We calculated the Poisson's ratio, bulk modulus and elastic constant C44 of 14 crystals of four elements. The method was MACE-MPA-0, and the program was MACE.

| crystal | structure | Poisson's ratio | bulk modulus (GPa) | C44 (GPa) |
|---|---|---|---|---|
| Ca2SiGeO6 | Fm-3m | 0.193 | 178.73 | 178 |
| HfNbCN | P4/mmm | 0.272 | 307.96 | 123 |
| Hf4CoIr3Sb4 | P-43m | 0.311 | 162.04 | 65 |
| Ba2ZrPbO6 | Fm-3m | 0.281 | 129.79 | 62 |
| Lu2Si3N4O3 | P-42_1m | 0.267 | 154.08 | 58 |
| LaSc2TiO6 | R3 | 0.334 | 134.48 | 51 |
| CoNiCu3Pt | P3m1 | 0.330 | 166.46 | 51 |
| Fe4Sb2TeSe | P-6m2 | 0.266 | 72.73 | 48 |
| InNi2AuSb | P3m1 | 0.337 | 105.77 | 37 |
| Li16Ta2P8O | R-3 | 0.237 | 47.80 | 31 |
| Li4ZnGaAg2 | R3m | 0.295 | 43.46 | 17 |
| Cu4Te2SeS | P3m1 | 0.400 | 55.54 | 13 |
| Sc3CuSe2S3 | P-62m | 0.409 | 43.20 | 6 |
| Cs2TlMoF6 | Fm-3m | 0.355 | 25.59 | 3 |

The bulk modulus ranges from 25.59 GPa for Cs2TlMoF6 to 307.96 GPa for HfNbCN. As a rule, the bulk modulus is higher where the elastic constant C44 is higher. The rule does not always hold. CoNiCu3Pt and Ba2ZrPbO6 are a counterexample. With 62 GPa against 51 GPa, Ba2ZrPbO6 has the higher elastic constant C44. But its bulk modulus is lower: 129.79 GPa, against 166.46 GPa for CoNiCu3Pt.